## Calculated minimum optical phonon frequency and mean nearest-neighbour distance of crystals that contain barium

This table holds 11 crystals that contain barium. The minimum optical phonon frequency and mean nearest-neighbour distance shown for each were calculated with PBEsol in SIESTA.

| crystal | min. optical phonon at Γ (cm⁻¹) | mean nearest-neighbour distance (Å) |
|---|---|---|
| BaSrTi2O6 (Amm2) | −41.0 | 2.08 |
| Ba2ZrHfO6 (Fm-3m) | 29.1 | 2.25 |
| BaPtSi3 (I4mm) | 117.0 | 2.64 |
| Ba2SrO3 (P-3m1) | 60.7 | 2.68 |
| BaAgSeF (P4/nmm) | 61.5 | 2.69 |
| BaSi2 (CdI2 type) | 144.0 | 2.71 |
| BaNa2IN (P4/mmm) | 50.9 | 2.71 |
| Ba2PbBiS6 (C2/m) | −69.3 | 2.77 |
| Ba3AsN (Pm-3m) | −220.2 | 2.90 |
| BaSbCl (Cc) | 30.1 | 2.93 |
| BaMg4 (I4/mmm) | 89.2 | 3.16 |

Among these crystals, knowing the mean nearest-neighbour distance tells me little about the minimum optical phonon frequency. A word on reading the phonon frequencies below: any negative value is really an imaginary frequency shown with a minus sign. Such a frequency means that the structure is not stable in this form.